# Calculated elastic constant C11, volume per atom and elastic constant C13 of crystals of space group P3m1 that contain sulfur

This table holds the elastic constant C11, volume per atom and elastic constant C13 of 14 crystals of space group P3m1 that contain sulfur. All values were computed in UPET at the PET-MAD-S 1.6+D3(BJ) level.

```
crystal      C11 (GPa)  volume per atom (Å³)  C13 (GPa)
Hf4SeS7         135.83                 22.70       9.25
Hf2Se3S         123.75                 24.34      11.01
HfSnSe3S        117.75                 25.01      11.05
GeSnSeS3        119.30                 22.10      11.33
ZrHfTi2S8       139.54                 20.81      11.76
TiSnSe3S        115.75                 23.30      12.29
In8Te2Se5S       64.57                 30.44      12.37
GaIn3Se3S        77.27                 27.28      12.63
Sn4SeS7         127.34                 23.25      13.13
Sn3SeS5         125.97                 23.38      13.14
In8Te2Se3S3      65.98                 29.64      13.19
Sn4Te3SeS4       83.96                 26.87      14.52
Zn4Hg4Te5S3      70.13                 27.80      35.71
In2CS           145.90                 20.62      36.86
```

On the whole, the volume per atom falls as the elastic constant C11 rises: where the elastic constant C11 is higher, the volume per atom tends to be smaller. Hf2Se3S and TiSnSe3S go the other way. Although the elastic constant C11 of Hf2Se3S is higher (123.75 GPa versus 115.75 GPa), its volume per atom of 24.34 Å³ is larger than the 23.30 Å³ found for TiSnSe3S. Taking only the 4 crystals that contain tellurium, the mean volume per atom comes to 28.69 Å³, against 23.28 Å³ for the remaining ones. No crystal here has a volume per atom above that of In8Te2Se5S, which is 30.44 Å³, and none has one below that of In2CS, which is 20.62 Å³.